Calculated birefringence, effective electron mass, electronic permittivity and formation energy of crystals that contain barium

So far I have finished 6 crystals that contain barium. The table shows their birefringence, effective electron mass, electronic permittivity and formation energy, all calculated with r2SCAN+D3(BJ)-ATM in the unnamed plane-wave code.

```
crystal,"birefringence, extraordinary less ordinary index",electron mass (mₑ),electronic relative permittivity,formation energy (eV/atom)
Ba2CuO2F (R-3m),-0.134,1.1,3.520,-2.594
Ba3TaNbO8 (R3m),0.031,0.4,3.530,-3.221
Ba3Ta2O8 (R-3m),0.031,0.4,3.479,-3.258
Ba2TaAlO6 (Fm-3m),0.000,0.9,4.317,-3.345
BaCaScTaO6 (F-43m),0.000,0.6,4.434,-3.463
BaSrZr2O6 (I-42m),0.021,0.7,4.373,-3.627
```

On the whole, a smaller effective electron mass is mostly found in the crystals whose birefringence is higher. The trend fails for BaSrZr2O6 and BaCaScTaO6. BaSrZr2O6 leads in birefringence, 0.021 to 0.000, and yet its effective electron mass of 0.7 mₑ is larger than the 0.6 mₑ of BaCaScTaO6.